# Maximum atomic spin moment, distance to the site's neighbours and change in volume per atom for point defects in crystals that contain barium, as calculated

The following table holds 20 point defects in crystals that contain barium. For each of them the maximum atomic spin moment, distance to the site's neighbours and change in volume per atom were calculated with PBE, and the program used was the unnamed code.

| crystal | crystal structure | defect | max. spin moment of an atom (μB) | mean distance to neighbours (Å) | change in volume (%) |
|---|---|---|---|---|---|
| BaSr2MgGe2O8 | P-3m1 | P-doped, cell of 28 atoms | 0.30 | 2.20 | 4.5 |
| BaZrO3 | I4/mcm | La-doped, cell of 30 atoms | 0.18 | 2.35 | 4.1 |
| BaBe3O4 | P-62c | Cl-doped, cell of 64 atoms | 0.03 | 2.09 | 2.7 |
| Ba2CoH6O6 | P2_1/c | Cr-doped, cell of 60 atoms | 2.96 | 2.03 | 1.6 |
| Ba2NaOsO6 | Fm-3m | Cs-doped, cell of 40 atoms | 0.00 | 3.07 | 1.5 |
| BaS2 | C2/c | 6.25% As | 0.21 | 2.26 | 1.0 |
| Ba2LaSbO6 | R-3 | N-doped, cell of 40 atoms | 0.60 | 2.06 | 0.5 |
| Ba2ZnMoO6 | Fm-3m | N-doped, cell of 40 atoms | 0.27 | 1.93 | 0.4 |
| Ba2SrHf3O9 | Cmmm | N-doped, cell of 30 atoms | 0.59 | 2.16 | 0.4 |
| BaSrRu2O6 | Amm2 | N-doped, cell of 30 atoms | 0.33 | 1.78 | 0.3 |
| Ba2HfTiO6 | Amm2 | N-doped, cell of 40 atoms | 0.56 | 1.98 | 0.2 |
| BaIF | P4/nmm | Te-doped, cell of 24 atoms | 0.62 | 4.05 | 0.1 |
| Ba2TiSnO6 | Fm-3m | Fe-doped, cell of 40 atoms | 3.06 | 1.98 | -0.3 |
| Ba2NbRuO6 | Fm-3m | Y-doped, cell of 40 atoms | 0.50 | 2.80 | -0.4 |
| Ba2MnO3 | C2/c | Cr-doped, cell of 24 atoms | 3.67 | 2.01 | -0.9 |
| BaSrTi2O6 | P4mm | Fe-doped, cell of 30 atoms | 2.89 | 1.97 | -1.1 |
| BaSr | CsCl type | Eu-doped, cell of 32 atoms | 7.13 | 4.15 | -1.2 |
| Ba2YCu3O8 | P4/mmm | Eu-doped, cell of 28 atoms | 6.13 | 2.59 | -1.2 |
| KBa4Sb3O | Fmmm | La-doped, cell of 36 atoms | 0.06 | 2.16 | -1.4 |
| BaSc4Si3 | P4/mmm | 12.5% Mn | 3.64 | 2.97 | -2.5 |

- For these crystals, the distance to the site's neighbours does not rise or fall in any regular way with the change in volume per atom.
- The distance to the site's neighbours is largest for Eu-doped BaSr, at 4.15 Å, and smallest for N-doped BaSrRu2O6, at 1.78 Å.
- Splitting the table in two, we find a mean distance to the site's neighbours of 2.20 Å for the 16 crystals that contain oxygen and of 3.36 Å for the rest.